Below are 8 point defects in crystals that contain nitrogen, each with its density of states near the Fermi level, change in volume per atom and substitution energy as calculated with LDA in VASP 6.6.1.

```
crystal   crystal structure                      defect  DOS within 0.4 eV of the Fermi level (states/eV per atom)  change in volume (%)  substitution energy (eV)
YSc2N3                P-3m1  Ti-doped, cell of 24 atoms                                                      0.090                  −1.9                       0.2
Al5BP2N4               P3m1   S-doped, cell of 48 atoms                                                      0.161                  −0.1                       0.7
HfTi2CN2              P-3m1  Mo-doped, cell of 24 atoms                                                      0.303                   0.3                       2.2
HfNbN2                P-3m1   W-doped, cell of 32 atoms                                                      0.259                  −0.4                       2.2
Al5GaPN5               P3m1  Cd-doped, cell of 36 atoms                                                      0.029                   2.2                       2.9
ZrHfTiN3               P3m1  Pb-doped, cell of 24 atoms                                                      0.311                   4.1                       7.9
HfTaN2                P-6m2   O-doped, cell of 36 atoms                                                      0.316                   0.1                      −1.0
HfWN                   P31m   B-doped, cell of 27 atoms                                                      0.322                   1.1                       2.5
```

The change in volume per atom ranges from −1.9 % for Ti-doped YSc2N3 to 4.1 % for Pb-doped ZrHfTiN3. The table shows a tendency for the substitution energy to increase along with the change in volume per atom. Counter to this tendency, the substitution energy of O-doped HfTaN2 (−1.0 eV) is lower than that of W-doped HfNbN2 (2.2 eV), even though the change in volume per atom of O-doped HfTaN2 is larger (0.1 % vs −0.4 %). The defect energies refer to neutral defects, with atoms exchanged with the pure elements.